For 13 crystals with the hcp structure, I computed the lattice parameter a, density of states near the Fermi level and Fermi velocity with VASP at the r2SCAN+rVV10 level, and the results are collected in the following table.

| crystal | a (Å) | DOS within 0.2 eV of the Fermi level (states/eV per atom) | mean Fermi velocity (×10⁵ m/s) |
|---|---|---|---|
| Sc | 3.32 | 1.91 | 2.4 |
| Ni | 2.44 | 1.51 | 2.5 |
| Fe | 2.43 | 1.16 | 3.8 |
| Ir | 2.73 | 1.15 | 5.5 |
| Co | 2.46 | 0.80 | 3.9 |
| Os | 2.74 | 0.57 | 8.2 |
| Li | 3.07 | 0.46 | 8.4 |
| Al | 2.82 | 0.38 | 15.3 |
| Mg | 3.17 | 0.33 | 10.1 |
| Cu | 2.53 | 0.30 | 10.5 |
| Au | 2.88 | 0.28 | 13.9 |
| Cd | 2.95 | 0.20 | 15.1 |
| Zn | 2.61 | 0.17 | 15.3 |

Of the crystals in the table, Sc has the largest lattice parameter a (3.32 Å) and Fe the smallest (2.43 Å). Sorting the crystals by Fermi velocity does not bring their lattice parameters a into any recognizable pattern.